### Formation energy, longitudinal speed of sound and volume per atom of crystals that contain scandium

For 10 crystals that contain scandium we compute the formation energy, longitudinal speed of sound and volume per atom with PET-OMat-S+D3(BJ), using UPET, and collect the results in the table below.

| crystal | formation energy (eV/atom) | longitudinal speed of sound (km/s) | volume per atom (Å³) |
|---|---|---|---|
| ScGaInN3 (P3m1) | -0.686 | 6.91 | 11.2 |
| LaSc5GaN7 (Cm) | -1.659 | 7.57 | 12.1 |
| YScIn2N4 (R3m) | -0.937 | 6.73 | 12.7 |
| ScAl2Ga2N5 (P-1) | -1.023 | 8.73 | 9.4 |
| ScAl4Ga2InP8 (Pm) | -0.501 | 6.24 | 21.4 |
| ScInN2 (C2) | -0.963 | 7.14 | 12.0 |
| Sc2GaIn2N5 (Cm) | -0.785 | 7.00 | 11.5 |
| Sc6AlInN8 (Pmmm) | -1.703 | 8.96 | 11.1 |
| ScAl2GaIn2N6 (Cm) | -0.872 | 6.95 | 12.9 |
| ScInN2 (P-4m2) | -0.890 | 6.07 | 15.0 |

The table shows a general tendency for the longitudinal speed of sound to drop as the volume per atom grows. One exception concerns LaSc5GaN7 and ScGaInN3: LaSc5GaN7 has the larger volume per atom, 12.1 Å³ compared with 11.2 Å³, but its longitudinal speed of sound, 7.57 km/s, is higher than the 6.91 km/s of ScGaInN3. For ScGaInN3 the volume per atom is 11.2 Å³, for Sc6AlInN8 it is 11.1 Å³, almost the same. The longitudinal speed of sound, in contrast, differs clearly: 6.91 km/s and 8.96 km/s.